Table: maximum atomic spin moment and maximum gap near the Fermi level for point defects in crystals that contain lithium

I calculated the maximum atomic spin moment and maximum gap near the Fermi level of 7 point defects in crystals that contain lithium with r2SCAN+rVV10 in VASP. The results are in the table. The crystal structures had been relaxed with r2SCAN before these calculations.

| crystal | crystal structure | defect | max. spin moment of an atom (μB) | max. gap near the Fermi level (eV) |
|---|---|---|---|---|
| LiIO3 | P6_3 | Co-doped, cell of 30 atoms | 2.0 | 2.4 |
| LiNbO3 | R3c | Zn-doped, cell of 40 atoms | 0.7 | 2.2 |
| Li3ClO | Pm-3m | N-doped, cell of 40 atoms | 0.6 | 4.2 |
| RbLiSe | P4/nmm | Pt-doped, cell of 24 atoms | 0.6 | 0.7 |
| Li3TaO4 | I-43m | Zn-doped, cell of 32 atoms | 0.4 | 3.3 |
| Li14P2N6O3 | P-3 | Li vacancy (9-fold site), cell of 24 atoms | 0.2 | 4.2 |
| LiBr | wurtzite | Li vacancy, cell of 35 atoms | 0.1 | 5.5 |

- Of the crystals in the table, the Li vacancy in LiBr has the largest maximum gap near the Fermi level, 5.5 eV, and Pt-doped RbLiSe the smallest maximum gap near the Fermi level, 0.7 eV.
- There is a tendency for the maximum gap near the Fermi level to be smaller in crystals whose maximum atomic spin moment is larger.
- An exception is Co-doped LiIO3: its maximum atomic spin moment is larger than that of Pt-doped RbLiSe (2.0 μB against 0.6 μB), yet its maximum gap near the Fermi level is larger (2.4 eV against 0.7 eV).